Worked example: mean nearest-neighbour distance and surface energy of films that contain aluminium

We look at 11 films that contain aluminium. The table gives their mean nearest-neighbour distance and surface energy. The values were calculated in SevenNet 0.13.0 with SevenNet-l3i5.

| crystal | crystal structure | film | mean nearest-neighbour distance (Å) | surface energy (J/m²) |
|---|---|---|---|---|
| AlBAs2(11-20) | R3m | 3.7 Å | 2.13 | 0.37 |
| ScAl2N3(10-10) | P-3m1 | 9.1 Å | 1.97 | 1.00 |
| AlGaAsN(11-20) | P3m1 | 9.0 Å | 2.02 | 0.09 |
| SrAlGe(11-20) | P-6m2 | 6.4 Å | 2.77 | 0.65 |
| Al2Ru(100) | Fddd | 5.9 Å | 2.46 | 1.94 |
| ScZnAlO4(11-20) | R3m | 8.0 Å | 1.91 | 1.10 |
| AlGaO3(11-20) | R3c | 9.7 Å | 1.87 | 1.50 |
| AlGa2SbAs2(100) | I-4m2 | 6.2 Å | 2.50 | 0.54 |
| Al3CuIr(11-20) | P3m1 | 8.4 Å | 2.49 | 1.37 |
| TiNbAl2Ru4(10-10) | R-3m | 5.0 Å | 2.49 | 2.42 |
| NaAlGe(100) | P4/nmm | 10.4 Å | 2.75 | 0.45 |

Sort the crystals by mean nearest-neighbour distance. The surface energy then rises and falls without a clear trend.